This table covers 12 crystals of space group Pmm2. Their bulk modulus, formation energy, volume per atom and shear modulus come from MACE-MPA-0 calculations run in MACE.

| crystal | bulk modulus (GPa) | formation energy (eV/atom) | volume per atom (Å³) | shear modulus (GPa) |
|---|---|---|---|---|
| SiGe2Pb | 49.10 | 0.22 | 26.51 | 19.5 |
| Al3Ga3As5N | 72.88 | -0.31 | 21.32 | 30.4 |
| CuPd2Sn | 122.46 | -0.35 | 15.91 | 33.1 |
| Ca2ScNbO6 | 83.35 | -3.13 | 13.92 | 35.4 |
| Al3BAs2P2 | 91.84 | -0.31 | 19.67 | 39.8 |
| TiAl4Co2Mo | 148.72 | -0.25 | 14.11 | 52.6 |
| Fe3Pd5 | 163.50 | -0.06 | 14.42 | 54.9 |
| Ti2TaAl3Co6 | 175.99 | -0.35 | 12.77 | 66.6 |
| SrHf2PbO6 | 148.63 | -3.13 | 14.43 | 69.6 |
| Nb2WMo | 259.17 | -0.06 | 16.91 | 80.7 |
| Fe2CoNi4Pt | 207.40 | -0.11 | 11.89 | 99.2 |
| Co5Re3 | 258.50 | 0.10 | 12.46 | 100.4 |

The largest volume per atom in the table belongs to SiGe2Pb, at 26.51 Å³, and the smallest to Fe2CoNi4Pt, at 11.89 Å³. Where the volume per atom is larger, the shear modulus is usually lower. The tendency fails for Nb2WMo and Ca2ScNbO6. Although Nb2WMo has the larger volume per atom, 16.91 Å³ against 13.92 Å³, its shear modulus of 80.7 GPa is higher than the 35.4 GPa of Ca2ScNbO6. For the rest of the table the mean volume per atom is 17.89 Å³, compared with 12.81 Å³ for the 4 crystals that contain cobalt.